# Calculated values of net spin moments per atom for crystals that contain nickel

For 18 crystals that contain nickel, the net spin moments per atom were calculated with SCAN using VASP. The results are given in the table below. The geometries used here were taken from earlier relaxations with PBE. The mean atomic mass was not calculated but followed directly from the formula of each crystal.

| crystal | net moment per atom (μB) | mean atomic mass (u) |
|---|---|---|
| Ni3Pd (Pmmn) | 0.70 | 70.6 |
| Fe2Co2NiPt (P4mm) | 1.77 | 80.6 |
| FeNi (P4/mmm) | 1.77 | 57.3 |
| Ni2CuIr (I4/mmm) | 0.41 | 93.3 |
| Ni2CuIr (Pmmm) | 0.27 | 93.3 |
| Co3Ni3Ru2 (P4mm) | 1.39 | 69.4 |
| FeNiB (Fmmm) | 0.84 | 41.8 |
| Mn6NiPt5 (Pmmm) | 2.29 | 113.6 |
| Ni2PdPt (I4/mmm) | 0.65 | 104.7 |
| V2CoNi3Sn2 (Pn-3m) | 0.67 | 71.8 |
| Fe4Ni2Pt (R-3m) | 1.99 | 76.5 |
| Ni3Pd (P6_3/mmc) | 0.73 | 70.6 |
| Li3Ni2SbO6 (C2/m) | 0.33 | 29.7 |
| MnFe2Ni7Pt2 (Pmmm) | 1.36 | 80.6 |
| LiNi2AgO4 (P2/m) | 0.25 | 37.0 |
| TiNi4W (F-43m) | 0.40 | 77.7 |
| HfVNiSi2 (I-4m2) | 0.53 | 68.9 |
| CoNiPdPt (P4mm) | 0.94 | 104.8 |

The net spin moment per atom ranged from 0.25 μB for LiNi2AgO4 to 2.29 μB for Mn6NiPt5. No clear relation between the mean atomic mass and the net spin moment per atom was found in this table. The mean net spin moment per atom was 1.55 μB among the 5 crystals that contain iron and 0.74 μB among those that did not. For Co3Ni3Ru2 and HfVNiSi2, the mean atomic mass was almost equal, 69.4 u versus 68.9 u, while the net spin moment per atom was 1.39 μB for Co3Ni3Ru2 and 0.53 μB for HfVNiSi2.